**Maximum gap near the Fermi level and maximum atomic spin moment for a set of gallium-doped crystals**

The maximum gap near the Fermi level and maximum atomic spin moment in this table were calculated for 13 gallium-doped crystals with PBE. The calculations were run in GPAW 26.7.0. Structural relaxation had been done earlier, with PBEsol.

```
crystal    crystal structure                             defect  max. gap near the Fermi level (eV)  max. spin moment of an atom (μB)
CrGeTe3                    –  Ga-doped, sheet, cell of 30 atoms                                 0.3                              2.80
LiC                     Immm         Ga-doped, cell of 32 atoms                                 1.0                              0.19
SiGeSnN4                  Cc         Ga-doped, cell of 28 atoms                                 1.7                              0.06
SiO2                P4_12_12         Ga-doped, cell of 24 atoms                                 5.2                              0.09
SiGeN2O                   Cm         Ga-doped, cell of 30 atoms                                 3.3                              0.08
TiSiO4                    P2         Ga-doped, cell of 36 atoms                                 3.7                              0.10
SiGe5N8                F-43m         Ga-doped, cell of 28 atoms                                 2.1                              0.05
Si3N4                  I-43d         Ga-doped, cell of 28 atoms                                 3.9                              0.04
ZrSiO4                 F-43m         Ga-doped, cell of 24 atoms                                 4.8                              0.06
Mg2SiGeN4               P2_1         Ga-doped, cell of 32 atoms                                 3.2                              0.07
Ge2SiN4                I-42d         Ga-doped, cell of 28 atoms                                 2.5                              0.04
ZrGeO4                I4_1/a         Ga-doped, cell of 24 atoms                                 4.0                              0.07
Mg2TiGeO6                 R3         Ga-doped, cell of 40 atoms                                 3.3                              0.06
```

No clear connection between the maximum gap near the Fermi level and the maximum atomic spin moment can be seen among these crystals. For the 6 crystals in the table that contain oxygen, the mean maximum gap near the Fermi level comes to 4.0 eV. The remaining crystals have a mean of 2.1 eV.